For 10 films with (110) faces, the work function and maximum atomic spin moment were calculated with PBEsol using GPAW, and the results are given in the table.

| crystal | crystal structure | film | work function (eV) | max. spin moment of an atom (μB) |
|---|---|---|---|---|
| FeCoNiPt(110) | Pmm2 | 6.3 Å | 5.2 | 2.877 |
| MnGa(110) | P4/mmm | 3.8 Å | 4.5 | 3.181 |
| NiAg(110) | CsCl type | 8.5 Å | 4.8 | 0.477 |
| FeCoNi2(110) | Pmmm | 6.0 Å | 5.2 | 2.788 |
| Fe3Co(110) | P4/mmm | 7.9 Å | 5.0 | 2.680 |
| Co3Ni(110) | P4/mmm | 3.4 Å | 4.9 | 1.827 |
| Ni3Pt(110) | P4/mmm | 7.4 Å | 5.2 | 0.780 |
| Mn2ZnAl(110) | P4/mmm | 7.7 Å | 4.4 | 2.920 |
| Ni2Cu(110) | – | 7 Å, Cu at the surface | 4.6 | 0.614 |
| Fe2CoNi(110) | Pmmm | 8.1 Å | 5.1 | 2.696 |

The largest maximum atomic spin moment in the table is found for MnGa(110) (3.181 μB), and the smallest maximum atomic spin moment for NiAg(110) (0.477 μB). Within this set, the maximum atomic spin moment cannot be inferred from the work function, as no clear trend connects the two. When the table is divided into the 7 crystals that contain nickel and the others, mean maximum atomic spin moments of 1.723 μB and 2.927 μB are found, respectively.